Table of change in volume per atom, substitution energy and distance to the site's neighbours for point defects in crystals that contain oxygen

We ran PET-OMat-S calculations in UPET for 14 point defects in crystals that contain oxygen, and the table gives their change in volume per atom, substitution energy and distance to the site's neighbours.

| crystal | crystal structure | defect | change in volume (%) | substitution energy (eV) | mean distance to neighbours (Å) |
|---|---|---|---|---|---|
| Ba2TaAlO6 | P4/mmm | Cd-doped, cell of 40 atoms | 7.3 | 4.6 | 2.317 |
| Li2PNO2 | Cmc2_1 | Sn-doped, cell of 36 atoms | 6.1 | 5.5 | 1.993 |
| Al2GaInO6 | Cm | Hg-doped, cell of 30 atoms | 5.7 | 7.8 | 2.343 |
| Ta2O5 | C2/c | Bi-doped, cell of 28 atoms | 2.0 | 7.9 | 2.131 |
| AlGaO3 | Cm | Ti-doped, cell of 30 atoms | 1.5 | 0.4 | 2.022 |
| LiNbO3 | R3c | Bi-doped, cell of 40 atoms | 1.4 | 6.6 | 2.141 |
| RhBO3 | R-3c | Pt-doped, cell of 40 atoms | 0.7 | 1.6 | 2.061 |
| In2O3 | R-3c | Zr-doped, cell of 30 atoms | 0.6 | −4.5 | 2.146 |
| Sr3SnO | Pm-3m | Sb-doped, cell of 35 atoms | −0.2 | −0.5 | 3.696 |
| Zn3CdO4 | P3m1 | Cu-doped, cell of 32 atoms | −0.2 | 2.5 | 2.029 |
| Zr4H7O | P-43m | Hf-doped, cell of 24 atoms | −0.6 | 0.2 | 2.083 |
| MgO2 | Pa-3 | Be-doped, cell of 48 atoms | −2.4 | 1.5 | 1.920 |
| La2O3 | P-3m1 | Zr-doped, cell of 30 atoms | −2.8 | 1.2 | 2.258 |
| PbO2 | P4_2/mnm | Ga-doped, cell of 24 atoms | −3.5 | −0.5 | 2.053 |

The change in volume per atom and the substitution energy tend to rise together: a larger change in volume per atom usually comes with a higher substitution energy. Compare Zr-doped In2O3 with Zr-doped La2O3. With 0.6 %, Zr-doped In2O3 has a larger change in volume per atom than Zr-doped La2O3 (−2.8 %), and still its substitution energy of −4.5 eV is lower than that of Zr-doped La2O3, which is 1.2 eV. Another case that does not fit is Ti-doped AlGaO3 compared with Cu-doped Zn3CdO4. With 1.5 %, Ti-doped AlGaO3 has a larger change in volume per atom than Cu-doped Zn3CdO4 with −0.2 %, and still the substitution energy of Ti-doped AlGaO3 (0.4 eV) is lower than that of Cu-doped Zn3CdO4 (2.5 eV). No crystal here exceeds the change in volume per atom of Cd-doped Ba2TaAlO6, which is 7.3 %, and none falls below that of Ga-doped PbO2, which is −3.5 %.

The defect energies are for neutral defects, with atoms exchanged with the pure elements.